Crystals that contain strontium: band gaps

This report covers 11 crystals that contain strontium. Their band gaps were obtained from TPSS calculations carried out with VASP 6.6.1. The crystal structures were relaxed beforehand with PBEsol, a different method from the one used for these values. The mean atomic mass in the table is not a result of the calculations but follows directly from the formula.

```
crystal	band gap (eV)	mean atomic mass (u)
SrGe2 (CdI2 type)	0.0	77.6
Sr2RuSnO6 (P4/mbm)	0.0	49.1
SrRu2SnO6 (Fm-3m)	0.0	50.4
SrCaRu2O6 (Amm2)	0.0	42.6
Sr2NbAlO6 (P4/mmm)	0.5	39.1
Sr2Li2TeC (Pmn2_1)	0.6	54.8
Sr6GeCO2 (Imm2)	0.8	64.2
Sr2VGaO6 (Fm-3m)	1.5	39.2
SrTiO3 (cubic perovskite)	2.0	36.7
SrHfAl2O6 (P4/mmm)	2.2	41.6
SrHf2PbO6 (P4/mmm)	3.3	74.8
```

Averaged over the 3 crystals that contain ruthenium, the band gap is 0.0 eV. For the remaining crystals the average is 1.4 eV. We looked for a trend between the band gap and the mean atomic mass here and found none worth stating. Bear in mind that these calculations say nothing about whether every crystal here can be made, and some are known only on paper.